## Crystals of space group P-6m2: computed minimum direct gaps

For 7 crystals of space group P-6m2, minimum direct gaps were calculated with r2SCAN in Quantum ESPRESSO 7.5. The table sums up what came out. All structures used here come from an earlier relaxation with rev-vdW-DF2. Unlike the other columns, mean atomic mass follows from the chemical formula alone.

| crystal | minimum direct gap (eV) | mean atomic mass (u) |
|---|---|---|
| SiC | 2.2 | 20.0 |
| BP | 1.0 | 20.9 |
| WMoS4 | 1.7 | 68.0 |
| BN | 5.1 | 12.4 |
| AlBN2 | 2.9 | 16.5 |
| Al2PN | 1.2 | 24.7 |
| AlN | 2.2 | 20.5 |

In most cases a higher mean atomic mass goes along with a smaller minimum direct gap. WMoS4 and BP are a case where it does not hold. WMoS4 has 68.0 u for mean atomic mass and BP has 20.9 u, yet the minimum direct gap of WMoS4 is larger, at 1.7 eV against 1.0 eV. The minimum direct gap is largest for BN, at 5.1 eV, and smallest for BP, at 1.0 eV. Averaged over the 4 crystals that contain nitrogen, the minimum direct gap is 2.9 eV. The others average 1.6 eV.